Minimum direct gap, ionisation energy, electron affinity and mean nearest-neighbour distance of films with (101) faces

Below are 9 films with (101) faces. For each, minimum direct gap, ionisation energy, electron affinity and mean nearest-neighbour distance were computed with HSE06 in the unnamed code.

| crystal | crystal structure | film | minimum direct gap (eV) | ionisation energy (eV) | electron affinity (eV) | mean nearest-neighbour distance (Å) |
|---|---|---|---|---|---|---|
| SrAlGaSe4(101) | P4/nbm | 4.8 Å | 3.516 | 6.22 | 3.0 | 2.4860 |
| LaNbO4(101) | I4_1/a | 9.7 Å | 5.415 | 6.29 | 0.9 | 1.9344 |
| YVO4(101) | I4_1/a | 9.1 Å | 4.836 | 7.00 | 2.2 | 1.7857 |
| CaMoO4(101) | I4_1/a | 9.5 Å | 5.389 | 7.24 | 1.9 | 1.8525 |
| HfGeO4(101) | I4_1/a | 13.2 Å | 5.217 | 7.25 | 2.1 | 1.8150 |
| ScVO4(101) | I4_1/a | 13.2 Å | 4.279 | 7.55 | 3.3 | 1.7673 |
| BeO(101) | P4_2/mnm | 9.3 Å | 7.157 | 8.37 | 1.2 | 1.5587 |
| TiO2(101) | I4_1/amd | 10.5 Å | 4.648 | 8.55 | 4.4 | 1.8541 |
| GeO2(101) | P4_12_12 | 8.2 Å | 5.345 | 9.77 | 4.5 | 1.7497 |

No crystal in the table exceeds GeO2(101) in electron affinity, at 4.5 eV. None falls below LaNbO4(101), at 0.9 eV. Where the minimum direct gap is larger, the electron affinity is mostly smaller. Exceptions exist. Take GeO2(101): its minimum direct gap, 5.345 eV, is larger than that of SrAlGaSe4(101), 3.516 eV. Yet its electron affinity, 4.5 eV, is larger than that of SrAlGaSe4(101), 3.0 eV. The minimum direct gap of CaMoO4(101) is 5.389 eV, that of GeO2(101) is 5.345 eV, nearly the same. The electron affinity is 1.9 eV for CaMoO4(101) but 4.5 eV for GeO2(101).